Listed below are the effective electron mass, volume per atom and minimum direct gap of 8 crystals of space group P-3m1, as calculated using PW91 and the SIESTA 5.4.2 code.

| crystal | electron mass (mₑ) | volume per atom (Å³) | minimum direct gap (eV) |
|---|---|---|---|
| KAgBr2 | 0.305 | 30.531 | 2.465 |
| Mg3P2 | 0.340 | 20.106 | 1.685 |
| CsAgCl2 | 0.359 | 30.400 | 2.801 |
| RbAgCl2 | 0.372 | 28.298 | 2.744 |
| KAgCl2 | 0.392 | 26.483 | 2.840 |
| Y2InN3 | 0.415 | 14.251 | 1.938 |
| K5LiF6 | 0.564 | 17.764 | 6.005 |
| Na5LiF6 | 0.611 | 12.262 | 6.247 |

Crystals with a larger minimum direct gap tend to have a larger effective electron mass as well. One departure from the trend involves CsAgCl2 and Y2InN3: CsAgCl2 has the larger minimum direct gap of the two (2.801 eV versus 1.938 eV) but the smaller effective electron mass (0.359 mₑ versus 0.415 mₑ).